Below are the ionisation energy, electron affinity and mean nearest-neighbour distance of 9 films with (001) faces. They come from LDA calculations in CP2K.

| crystal | crystal structure | film | ionisation energy (eV) | electron affinity (eV) | mean nearest-neighbour distance (Å) |
|---|---|---|---|---|---|
| SnO2(001) | Fd-3m | 11.2 Å | 6.730 | 5.610 | 2.06 |
| PbS(001) | rock salt | 8.8 Å | 4.551 | 3.792 | 2.81 |
| Sc3Al2N5(001) | – | 11 Å, Al at the surface | 5.480 | 5.448 | 2.07 |
| CdCl2(001) | Pnnm | 3.9 Å | 8.004 | 4.672 | 2.49 |
| Sc3In2N5(001) | – | 11 Å, In at the surface | 4.469 | 4.390 | 2.22 |
| Al2Ge2O7(001) | C2/c | 9.1 Å | 8.158 | 4.473 | 1.72 |
| ZnBi(001) | Pbca | 8.3 Å | 4.341 | 4.202 | 2.58 |
| SnSO(001) | P2_13 | 8.6 Å | 6.126 | 5.500 | 2.11 |
| TiO2(001) | I4_1/amd | 4.9 Å | 6.344 | 4.608 | 1.90 |

A trend links the two properties. When the ionisation energy is higher, the mean nearest-neighbour distance is usually smaller. An exception is CdCl2(001). Its ionisation energy of 8.004 eV is higher than the 5.480 eV of Sc3Al2N5(001). Its mean nearest-neighbour distance of 2.49 Å is larger than the 2.07 Å of Sc3Al2N5(001). Compare PbS(001) and Sc3In2N5(001). Their ionisation energies, 4.551 eV and 4.469 eV, are almost equal. Their mean nearest-neighbour distances, 2.81 Å and 2.22 Å, are clearly different.